Crystals of space group I-4m2 that contain selenium: longitudinal speed of sound, lattice parameter a and bulk modulus

The table lists the longitudinal speed of sound, lattice parameter a and bulk modulus of 12 crystals of space group I-4m2 that contain selenium. All values were calculated with PBEsol in the unnamed code.

| crystal | longitudinal speed of sound (km/s) | a (Å) | bulk modulus (GPa) |
|---|---|---|---|
| LiIn2BiSe2 | 2.96 | 4.4440 | 32.32 |
| Mg2Cd3Se5 | 3.84 | 4.2720 | 49.93 |
| In2CuBiSe2 | 3.29 | 4.3697 | 50.15 |
| In2CuSbSe2 | 3.72 | 4.3231 | 53.81 |
| Hg5Se2S3 | 3.13 | 4.2342 | 56.57 |
| In2CuAsSe2 | 3.99 | 4.1885 | 60.10 |
| Ga2AgAsSe2 | 4.11 | 3.9861 | 62.26 |
| In2CuPSe2 | 4.24 | 4.1254 | 64.14 |
| Al2CuAsSe2 | 5.09 | 3.9473 | 72.90 |
| Zn5Se2S3 | 4.95 | 3.8691 | 72.98 |
| Al2CuPSe2 | 5.50 | 3.8900 | 78.04 |
| Zn3Be2SeS4 | 5.92 | 3.6690 | 82.29 |

The longitudinal speed of sound ranged from 2.96 km/s for LiIn2BiSe2 to 5.92 km/s for Zn3Be2SeS4. In most pairs of crystals, the one with the higher bulk modulus also had the higher longitudinal speed of sound. An example that did not follow was Hg5Se2S3 against Mg2Cd3Se5. The bulk modulus was 56.57 GPa for Hg5Se2S3 and 49.93 GPa for Mg2Cd3Se5, yet the longitudinal speed of sound of Hg5Se2S3 (3.13 km/s) was lower than that of Mg2Cd3Se5 (3.84 km/s). The 5 crystals that contain indium had a mean longitudinal speed of sound of 3.64 km/s, the others one of 4.65 km/s. The series In2CuPSe2 4.24 km/s, In2CuAsSe2 3.99 km/s, In2CuSbSe2 3.72 km/s, In2CuBiSe2 3.29 km/s differed in only one element, taken from successive rows of one group, and its longitudinal speed of sound decreased step by step.